## Longitudinal speed of sound and shear modulus of crystals of space group Cm that contain oxygen

Below are longitudinal speed of sound and shear modulus for 11 crystals of space group Cm that contain oxygen. They come from calculations with SevenNet-0, carried out in SevenNet. The mean atomic mass column comes from the formulas, not from the calculations.

```
crystal     mean atomic mass (u)  longitudinal speed of sound (km/s)  shear modulus (GPa)
Si2GeO6                     25.0                                8.87                116.2
TiSiN2O                     24.0                                8.19                 58.3
ZrSiN2O                     32.7                                6.78                 53.4
Mg3Zn2CdO6                  34.3                                6.14                 37.5
Li7AgO4                     18.4                                6.00                 36.7
MgZn6O7                     37.8                                5.93                 38.0
Sc2In4O9                    46.2                                5.84                 41.3
HfSiN2O                     50.1                                5.62                 58.7
LuAlGaInO6                  48.2                                5.23                 57.0
Mg2ZnCd3O6                  45.6                                5.23                 29.1
NbSb3O10                    44.2                                5.12                 26.3
```

Of all entries, Si2GeO6 shows the highest longitudinal speed of sound (8.87 km/s) and NbSb3O10 the lowest (5.12 km/s). In most pairs of crystals, the one with the higher mean atomic mass has the lower longitudinal speed of sound. For HfSiN2O and NbSb3O10 the order is different: HfSiN2O has the higher mean atomic mass (50.1 u versus 44.2 u), while its longitudinal speed of sound (5.62 km/s) is higher than that of NbSb3O10 (5.12 km/s). Comparing Si2GeO6 with Li7AgO4 gives one more exception. The longitudinal speed of sound of Si2GeO6 is higher than that of Li7AgO4 (8.87 km/s and 6.00 km/s), even though Si2GeO6 has the higher mean atomic mass (25.0 u and 18.4 u). Among the 4 crystals that contain silicon, the mean longitudinal speed of sound is 7.37 km/s, compared with 5.64 km/s for the remaining ones. The series TiSiN2O 8.19 km/s, ZrSiN2O 6.78 km/s, HfSiN2O 5.62 km/s shows the longitudinal speed of sound decreasing with each step down the group.